**Calculated band gaps for crystals of space group R-3m that contain selenium**

For 9 crystals of space group R-3m that contain selenium I calculated the band gaps with r2SCAN, using GPAW. The results are in the table below. I used structures that had already been relaxed with PBE. The mean atomic mass needs no calculation and follows directly from each formula.

```
crystal  band gap (eV)  mean atomic mass (u)
NaBiSe2            1.4                 97.48
LiBiSe2            1.3                 93.47
MgZnSe2            0.8                 61.91
Pb2SeS             0.7                131.36
AgBiSe2            0.5                118.70
TlBiSe2            0.4                142.83
Cd2SeS             0.2                 83.96
Zn2SeS             0.0                 60.45
Hg2SeS             0.0                128.05
```

I do not find a consistent direction in the band gap along Zn2SeS 0.0 eV, Cd2SeS 0.2 eV, Hg2SeS 0.0 eV, even though only one element moves down its group. Band gap does not follow mean atomic mass in any obvious way in these data. Averaged over the 4 crystals that contain sulfur, the band gap is 0.2 eV, against 0.9 eV for the rest.